### On the elastic constant C44, elastic constant C12, transverse speed of sound and volume per atom of crystals with the zinc-blende structure that contain sulfur

Calculations with PET-MAD-S 1.6 in UPET provide the elastic constant C44, elastic constant C12, transverse speed of sound and volume per atom of 6 crystals with the zinc-blende structure that contain sulfur, which are set out in the table below.

```
crystal	C44 (GPa)	C12 (GPa)	transverse speed of sound (km/s)	volume per atom (Å³)
BeS	87	65	5.322	14.43
ZnS	47	61	2.884	19.58
CuS	32	84	2.233	17.23
MgS	31	51	3.167	22.70
CdS	23	56	1.747	25.37
AgS	14	67	1.161	22.51
```

The volume per atom and the elastic constant C12 tend to run in opposite directions here: a larger volume per atom usually goes together with a lower elastic constant C12. An exception can be seen in CuS compared with BeS, since CuS has a larger volume per atom (17.23 Å³ as opposed to 14.43 Å³) but a higher elastic constant C12 (84 GPa as opposed to 65 GPa). The highest elastic constant C12 in the table is found for CuS, namely 84 GPa, and the lowest for MgS, namely 51 GPa.